For 8 crystals that contain gallium, the band gap, density and isotopically pure lattice thermal conductivity at 300 K given below were computed with the unnamed code at the PBEsol level.

```
crystal       structure  band gap (eV)  density (g/cm³)  lattice thermal conductivity at 300 K, single isotopes (W/(m K))
GaAl3N4             R3m          2.885            4.007                                                             128.8
GaInN2           Pmc2_1          0.484            6.638                                                              74.1
Al5GaP6            P3m1          1.386            2.647                                                              46.6
GaAs        zinc blende          0.420            5.301                                                              38.4
GaAlAs2          Pmn2_1          1.019            4.499                                                              30.1
Ga2In5P7            R3m          0.577            4.623                                                              26.6
Ga7Sb6As            R3m          0.000            5.540                                                              18.1
Ga7Sb2As4P          R3m          0.000            5.266                                                              17.1
```

With some exceptions, the crystals with a higher density show a smaller band gap. This tendency is not without exceptions. Although GaInN2 has the higher density (6.638 g/cm³ against 5.266 g/cm³ for Ga7Sb2As4P), its band gap of 0.484 eV is larger than that of Ga7Sb2As4P, 0.000 eV. For the 3 entries that contain aluminium, the mean band gap amounts to 1.763 eV, as against 0.296 eV for the rest.